Calculations with vdW-DF-C09 in SIESTA give the shear modulus, Poisson's ratio, Debye temperature and density of the 7 crystals that contain zinc collected in the table.

\begin{tabular}{lrrrrr}
\hline
crystal & structure & shear modulus (GPa) & Poisson's ratio & elastic Debye temperature (K) & density (g/cm³) \\
\hline
Ca4ZnCdN4 & Cmmm & 49 & 0.2640 & 457.76 & 4.040 \\
ScZnGe & P-62m & 40 & 0.3107 & 333.81 & 5.931 \\
KNaZn2F6 & Fm-3m & 39 & 0.2963 & 445.41 & 3.881 \\
ZnNiBi2 & P-3m1 & 34 & 0.3142 & 215.34 & 10.444 \\
LaZn & CsCl type & 29 & 0.3025 & 236.54 & 6.818 \\
ZnO & wurtzite & 27 & 0.4191 & 319.58 & 5.708 \\
Zn2TeSe & P3m1 & 23 & 0.3413 & 231.95 & 5.540 \\
\hline
\end{tabular}

The density ranges from 3.881 g/cm³ for KNaZn2F6 to 10.444 g/cm³ for ZnNiBi2. Crystals with a higher density mostly have a lower Debye temperature. Compare ScZnGe with Zn2TeSe. The density of ScZnGe is 5.931 g/cm³, that of Zn2TeSe 5.540 g/cm³, and yet the Debye temperature of ScZnGe (333.81 K) is higher than that of Zn2TeSe (231.95 K).